Calculated mean nearest-neighbour distance, work function and surface energy for films that contain silicon

This data set contains 20 films that contain silicon. For each, VASP with PBEsol provides the calculated mean nearest-neighbour distance, work function and surface energy.

| crystal | crystal structure | film | mean nearest-neighbour distance (Å) | work function (eV) | surface energy (J/m²) |
|---|---|---|---|---|---|
| Si2C3(001) | C2/m | 16.9 Å | 1.686 | 5.376 | 1.176 |
| NiSi2P3(100) | Imm2 | 3.5 Å | 2.219 | 5.248 | 0.854 |
| CoNi2Si6(11-20) | P-3m1 | 7.5 Å | 2.300 | 4.938 | 1.602 |
| CoNi2PtSi4(001) | P2_1/m | 7.7 Å | 2.302 | 5.148 | 1.830 |
| VCo2MoSi2(100) | Pmn2_1 | 7.1 Å | 2.309 | 4.761 | 3.300 |
| CoRuSi2(100) | P2_1 | 4.6 Å | 2.310 | 4.677 | 2.775 |
| NiPd2IrSi2(11-20) | P3m1 | 4.0 Å | 2.320 | 4.875 | 1.903 |
| NiPtSi2(110) | P4mm | 4.6 Å | 2.336 | 5.000 | 0.974 |
| CoIrSi2(001) | P2_1 | 9.2 Å | 2.339 | 4.725 | 1.825 |
| TiNiSi2(001) | Pmmn | 14.5 Å | 2.356 | 3.620 | 1.386 |
| Rh3Si2(0001) | P-3m1 | 10.1 Å | 2.388 | 4.653 | 1.928 |
| PdPtSi(100) | C2/m | 6.5 Å | 2.396 | 4.722 | 1.334 |
| TiSi(001) | Pnma | 9.9 Å | 2.449 | 4.135 | 2.696 |
| TiNbSi4(100) | Pmma | 7.1 Å | 2.463 | 4.521 | 1.730 |
| TiMoSi3Ge(100) | C2 | 4.1 Å | 2.521 | 4.672 | 1.805 |
| TiTaSi4(100) | C2/m | 13.6 Å | 2.522 | 4.385 | 1.723 |
| HfSi(100) | Pnma | 3.4 Å | 2.525 | 3.260 | 2.647 |
| W3Mo2Si10(001) | Fmmm | 11.3 Å | 2.539 | 4.285 | 2.413 |
| YTaSi2(010) | Pmc2_1 | 5.3 Å | 2.573 | 3.470 | 1.757 |
| HfTiSiGe(010) | P2_1/m | 3.7 Å | 2.575 | 4.193 | 1.984 |

Crystals with a larger work function mostly have a smaller mean nearest-neighbour distance. The tendency does not hold for TiMoSi3Ge(100) and TiNiSi2(001). Although TiMoSi3Ge(100) has a larger work function (4.672 eV, against 3.620 eV for TiNiSi2(001)), its mean nearest-neighbour distance of 2.521 Å is larger than the 2.356 Å of TiNiSi2(001). The mean nearest-neighbour distance ranges from 1.686 Å for Si2C3(001) to 2.575 Å for HfTiSiGe(010).